Here are the calculated maximum zone-centre phonon frequency without LO shift, bulk modulus and shear modulus of 15 crystals that contain silver. Method: EAM, run in LAMMPS 22 Jul 2025.

```
crystal,structure,"max. phonon at Γ, no LO shift (cm⁻¹)",bulk modulus (GPa),shear modulus (GPa)
AgW2,Fmmm,199.7,203,83
Ag3Au2Pd3,P4mm,181.7,143,37
Cu6Ag,C2/m,228.8,141,42
TiCo2Ag,P-6m2,302.0,134,47
Co2Cu2Ag,R3m,274.1,132,39
CoCu2Ag,P2,256.6,126,31
CoCu2Ag,R-3m,267.4,124,34
Ag4Pt,Immm,181.7,123,39
CoCu5Ag2,P3m1,260.9,122,28
NiAg3,Cu3Au type,193.1,118,41
CoCu6Ag,P4/mmm,259.4,115,29
AlCu7Ag8,P3m1,267.0,111,32
Al6CuAg,P4/mmm,286.0,104,35
Al3Cu3Ag,R3m,289.4,97,30
MgAg2,cubic Laves,232.8,79,27
```

The bulk modulus and the shear modulus mostly go together: a higher bulk modulus usually means a higher shear modulus. Compare CoCu2Ag (P2) and NiAg3. CoCu2Ag (P2) has a higher bulk modulus (126 GPa, against 118 GPa for NiAg3), but a lower shear modulus (31 GPa, against 41 GPa). The bulk modulus is highest for AgW2, with 203 GPa, and lowest for MgAg2, with 79 GPa.